Values of band gap, density and mean nearest-neighbour distance in crystals of space group P4_32_12

The table covers 8 crystals of space group P4_32_12. Their band gap, density and mean nearest-neighbour distance were obtained from calculations with PBEsol in VASP 6.6.1.

\begin{tabular}{lrrr}
\hline
crystal & band gap (eV) & density (g/cm³) & mean nearest-neighbour distance (Å) \\
\hline
Cu2S & 0.6 & 6.22 & 2.2642 \\
C & 4.9 & 3.59 & 1.5655 \\
CdP2 & 1.4 & 4.22 & 2.2894 \\
HgP2 & 1.1 & 6.42 & 2.2819 \\
CO2 & 6.5 & 3.22 & 1.3742 \\
ZnP2 & 1.3 & 3.64 & 2.2256 \\
Sn & 0.0 & 6.63 & 2.8677 \\
TeO2 & 2.8 & 6.13 & 1.9184 \\
\hline
\end{tabular}

- In the table, CO2 has the smallest mean nearest-neighbour distance, 1.3742 Å, and Sn the largest, 2.8677 Å.
- Across the table, the mean nearest-neighbour distance largely falls as the band gap rises.
- CdP2 has a larger band gap than Cu2S, 1.4 eV against 0.6 eV, but a larger mean nearest-neighbour distance, 2.2894 Å against 2.2642 Å. This runs against the trend.